We calculated the mean nearest-neighbour distance and density for 12 crystals that contain titanium using rigid-ion Morse in LAMMPS, and the results are gathered in the table. The mean atomic mass in the table is taken from the formula, not from the calculations.

| crystal | structure | mean nearest-neighbour distance (Å) | density (g/cm³) | mean atomic mass (u) |
|---|---|---|---|---|
| Ba2ZrTiO6 | Amm2 | 2.1784 | 6.1 | 51 |
| Zr2TiO6 | P-3m1 | 2.1494 | 5.6 | 36 |
| Sr4ZrTi3O12 | Im-3m | 2.1234 | 5.1 | 39 |
| Sr2TiGeO6 | Fm-3m | 2.0817 | 5.6 | 39 |
| Li2TiCoO4 | P1 | 1.9782 | 4.2 | 23 |
| MgTi2ZnO6 | R3 | 1.9256 | 4.5 | 28 |
| Zr2TiSiO8 | C2/m | 1.8930 | 4.8 | 32 |
| Ti2MnNi3O8 | R-3m | 1.8894 | 5.0 | 32 |
| TiSi2SnO8 | Pmmm | 1.8714 | 5.0 | 29 |
| TiSi2SnO8 | Pmmn | 1.8519 | 5.0 | 29 |
| TiSnO4 | P-3m1 | 1.8208 | 2.5 | 38 |
| Ba2TiSi2O8 | P4bm | 1.7844 | 4.4 | 39 |

The highest density in the table belongs to Ba2ZrTiO6, at 6.1 g/cm³. At the other end, TiSnO4 has the lowest density, at 2.5 g/cm³. By and large, the mean nearest-neighbour distance and the density rise together here: where the mean nearest-neighbour distance is larger, the density is usually higher too. The trend does not hold for Li2TiCoO4 compared with TiSi2SnO8 (Pmmn). Although Li2TiCoO4 has the larger mean nearest-neighbour distance, 1.9782 Å against 1.8519 Å, its density of 4.2 g/cm³ is lower than the 5.0 g/cm³ of TiSi2SnO8 (Pmmn).